The ionisation energy, minimum direct gap, mean nearest-neighbour distance and electron affinity of films with (110) faces

Set out below are the ionisation energy, minimum direct gap, mean nearest-neighbour distance and electron affinity of 11 films with (110) faces. Every value was calculated with the unnamed plane-wave code, using r2SCAN+D3(BJ)-ATM.

```
crystal        crystal structure    film  ionisation energy (eV)  minimum direct gap (eV)  mean nearest-neighbour distance (Å)  electron affinity (eV)
HfSiO4(110)             I4_1/amd   7.0 Å                    8.18                     4.88                                1.714                    3.30
ThSiO4(110)             I4_1/amd  10.1 Å                    7.27                     4.74                                1.752                    2.52
ZrO2(110)                 P2_1/c   3.6 Å                    6.65                     4.26                                1.983                    2.40
ThCl4(110)              I4_1/amd  17.9 Å                    8.53                     4.11                                2.702                    4.43
GeO2(110)                 rutile   6.3 Å                    8.46                     2.64                                1.811                    5.81
Rb2Se(110)          antifluorite  17.2 Å                    3.48                     2.09                                3.412                    1.47
InAgSe2(110)               I-42d   6.4 Å                    5.89                     1.75                                2.554                    4.14
ScAlN2(110)               P4/mmm  10.7 Å                    3.74                     1.73                                2.076                    2.01
Sr2ZnAsP(110)             Cmc2_1   4.1 Å                    3.16                     1.42                                2.575                    1.81
CdGeAs2(110)               I-42d   8.4 Å                    5.21                     1.04                                2.455                    4.40
ScInN2(110)               P4/mmm   9.2 Å                    3.86                     0.99                                2.222                    3.46
```

At 4.88 eV, the minimum direct gap of HfSiO4(110) is the largest in the table, whereas that of ScInN2(110), at 0.99 eV, is the smallest. The ionisation energy and the minimum direct gap broadly rise together: where the one is higher, the other is usually larger as well. Compare CdGeAs2(110) with Rb2Se(110): the ionisation energy is higher for CdGeAs2(110) (5.21 eV, against 3.48 eV), whereas the minimum direct gap is smaller (1.04 eV, against 2.09 eV).